Listed: transverse speed of sound, Young's modulus and volume per atom of 10 crystals of space group P2/m, computed with PET-OMat-S in UPET.

```
crystal       transverse speed of sound (km/s)  Young's modulus (GPa)  volume per atom (Å³)
Zr2HfTiN4                                4.010                  342.5                  11.4
LaAlAu3Si                                1.870                  101.5                  19.9
NiPdIrRuSi8                              2.279                   91.1                  15.1
Hf3Ti5N8                                 4.076                  367.8                  10.5
Zr7HfN8                                  4.027                  328.9                  12.1
Co5Cu                                    3.029                  215.0                  11.0
Co3Ni4Pt                                 2.942                  243.4                  11.5
Fe2Ni8PdPt                               2.821                  212.8                  11.8
CdGeSn4Se3S3                             2.046                   60.1                  25.0
TiPdTe2S2                                1.871                   49.6                  23.1
```

Hf3Ti5N8 has the highest Young's modulus in the table, at 367.8 GPa. TiPdTe2S2 has the lowest, at 49.6 GPa. A tendency is seen: as the Young's modulus rises, the transverse speed of sound mostly rises with it. The trend is not followed by LaAlAu3Si and CdGeSn4Se3S3. The Young's modulus of LaAlAu3Si is higher (101.5 GPa, against 60.1 GPa for CdGeSn4Se3S3), while the transverse speed of sound of LaAlAu3Si, at 1.870 km/s, is lower than the 2.046 km/s of CdGeSn4Se3S3. Averaged over the 3 crystals that contain hafnium, the Young's modulus is 346.4 GPa. Over the remaining crystals it is 139.1 GPa.